Using VASP with PBEsol, we computed the product of resistivity and mean free path and net spin moment per atom of 14 crystals that contain cobalt, and the table reports the results.

\begin{tabular}{lrrr}
\hline
crystal & structure & resistivity × mean free path (×10⁻¹⁶ Ω m²) & net moment per atom (μB) \\
\hline
TiCo2Ag & Pmm2 & 11.06 & 0.299 \\
CoIr & P-6m2 & 6.33 & 0.825 \\
In2CoCu & P4/mmm & 12.57 & 0.159 \\
CoCu & P3m1 & 7.91 & 0.774 \\
CoRu & P4/nmm & 4.25 & 0.601 \\
Co2NiRu & P3m1 & 6.21 & 0.778 \\
Al3CoNiRh & P3m1 & 9.60 & 0.089 \\
MgCo3C & Pm-3m & 15.64 & 0.202 \\
CoNiRu2 & Pmm2 & 6.28 & 0.434 \\
CoNi2Pd & P3m1 & 6.19 & 0.854 \\
Co3InN & Pm-3m & 12.53 & 0.521 \\
AlCoPt2 & R3m & 8.37 & 0.308 \\
Al2CoCu & R3m & 8.89 & 0.226 \\
Co2NiPt & Pmmm & 6.46 & 1.121 \\
\hline
\end{tabular}

Among these crystals, MgCo3C has the largest product of resistivity and mean free path, 15.64 ×10⁻¹⁶ Ω m², and CoRu the smallest, 4.25 ×10⁻¹⁶ Ω m². The net spin moment per atom and the product of resistivity and mean free path broadly move in opposite directions: a larger net spin moment per atom usually goes with a smaller product of resistivity and mean free path. An example that departs from the trend is Co2NiPt. Its net spin moment per atom of 1.121 μB lies above the 0.601 μB of CoRu, yet its product of resistivity and mean free path is larger: 6.46 ×10⁻¹⁶ Ω m² against 4.25 ×10⁻¹⁶ Ω m². A mean product of resistivity and mean free path of 5.58 ×10⁻¹⁶ Ω m² is found for the 3 crystals that contain ruthenium, compared with 9.60 ×10⁻¹⁶ Ω m² for the rest.